**Results for crystals of space group I4/mmm that contain silicon: lattice parameter c and transverse speed of sound**

For each of 6 crystals of space group I4/mmm that contain silicon, the workflow calculated the lattice parameter c and transverse speed of sound with r2SCAN, using VASP 6.6.1. The results are collected in the following table.

```
crystal    c (Å)  transverse speed of sound (km/s)
VCo2Si2   9.6641                              3.75
ZrCo2Si2  9.5986                              4.34
WSi2      7.8053                              4.58
NbSi2     8.2214                              5.01
MoSi2     7.8215                              5.58
CrSi2     7.4707                              6.09
```

Of the crystals in the table, CrSi2 has the highest transverse speed of sound, at 6.09 km/s, and VCo2Si2 the lowest transverse speed of sound, at 3.75 km/s. Across the table, crystals with a higher transverse speed of sound mostly have a smaller lattice parameter c, although the link is not strict. The comparison between NbSi2 and WSi2 departs from this pattern, since NbSi2 has the higher transverse speed of sound, 5.01 km/s against 4.58 km/s, while its lattice parameter c is larger, 8.2214 Å against 7.8053 Å. With one element stepping down its group through CrSi2 6.09 km/s, MoSi2 5.58 km/s, WSi2 4.58 km/s, the transverse speed of sound falls from each member to the next.